A look at maximum gap near the Fermi level, maximum shift of a host atom and defect formation energy in point defects in crystals that contain oxygen

The table below gathers 7 point defects in crystals that contain oxygen and gives their maximum gap near the Fermi level, maximum shift of a host atom and defect formation energy, all calculated with PBEsol+D3 in SIESTA 5.4.2.

```
crystal    crystal structure                                                              defect  max. gap near the Fermi level (eV)  max. shift of a host atom (Å)  defect formation energy (eV)
NaHO                    Pbcm                                   Li interstitial, cell of 25 atoms                               3.307                          1.416                          1.41
CdO                rock salt                                         O vacancy, cell of 31 atoms                               0.352                          0.028                          3.08
Al4SiO8                 C2/m                          O vacancy (next to 4 Al), cell of 25 atoms                               3.525                          0.314                          7.10
SrSb2O6                P-31m                                   Sb interstitial, cell of 28 atoms                               1.048                          1.999                          3.08
Cs2HgO2               I4/mmm  O vacancy, −2% biaxial strain in the (001) plane, cell of 24 atoms                               1.586                          0.179                          2.46
In2O3                    R3m                           O vacancy (site 2 of 3), cell of 34 atoms                               0.770                          0.781                          3.30
Al2CuAuO4              P-6m2                 O vacancy (next to 3 Al and 1 Cu), cell of 31 atoms                               1.341                          0.411                          5.86
```

The O vacancy in CdO has the smallest maximum shift of a host atom in the table (0.028 Å), and the Sb interstitial in SrSb2O6 the largest (1.999 Å). No consistent relation between the maximum shift of a host atom and the defect formation energy emerges from these values. The defects considered here are neutral, and their energies refer to atoms exchanged with the pure elements.